Listed below are 7 crystals of space group R-3m together with their density, density of states near the Fermi level, volume per atom and bulk modulus. The values come from rev-vdW-DF2 calculations performed in CP2K 2026.2.

```
crystal,density (g/cm³),DOS within 0.2 eV of the Fermi level (states/eV per atom),volume per atom (Å³),bulk modulus (GPa)
Pt,20.79,1.90,15.6,259.3
CaHfAs2,6.71,0.14,22.8,74.9
Ga2Te2Se,6.09,0.42,25.8,40.7
Zr2Si,5.42,0.41,21.5,99.2
GeSn,5.16,0.20,30.8,40.2
Ti2Si,3.96,0.54,17.3,103.2
CsSr4,2.67,1.27,60.2,8.6
```

The two rankings, one by bulk modulus and one by volume per atom, are exact reverses of each other. The highest bulk modulus in the table belongs to Pt (259.3 GPa), and the lowest to CsSr4 (8.6 GPa).